### Crystals of three elements: minimum direct gaps

Calculations with LDA, carried out in Quantum ESPRESSO, provide the minimum direct gaps of the 13 crystals of three elements listed in the table below. The crystal structures used in these calculations had previously been relaxed with r2SCAN+rVV10. The mean atomic mass requires no calculation. It is obtained from the formula of each crystal.

```
crystal          mean atomic mass (u)  minimum direct gap (eV)
Al3B4N7 (Cm)                    15.87                    3.353
GaBN2 (Aem2)                    27.14                    3.287
InBN2 (P-62m)                   38.41                    1.144
MgSn5O6 (P4mm)                  59.49                    1.377
ZnSn3O4 (Amm2)                  60.69                    1.942
SiPb5O8 (P-1)                   85.15                    2.245
GeSb2Se4 (R3m)                  90.29                    0.326
ZnSnTe2 (P-6m2)                109.82                    0.780
W3Te5O (Cm)                    133.95                    0.881
W3Te5S (Cm)                    135.73                    1.003
W2MoTe6 (P3m1)                 136.58                    0.933
PbSb2Te4 (R-3m)                137.30                    0.240
CdPbTe2 (Cm)                   143.70                    1.007
```

The largest minimum direct gap in the table belongs to Al3B4N7, at 3.353 eV, while the smallest is that of PbSb2Te4, at 0.240 eV. In most cases, a larger minimum direct gap is accompanied by a lower mean atomic mass.

Compared with GeSb2Se4, CdPbTe2 has the larger minimum direct gap (1.007 eV against 0.326 eV) and nevertheless the higher mean atomic mass (143.70 u against 90.29 u), contrary to the tendency. The 3 crystals that contain boron have a mean minimum direct gap of 2.595 eV, against 1.073 eV for the remaining crystals.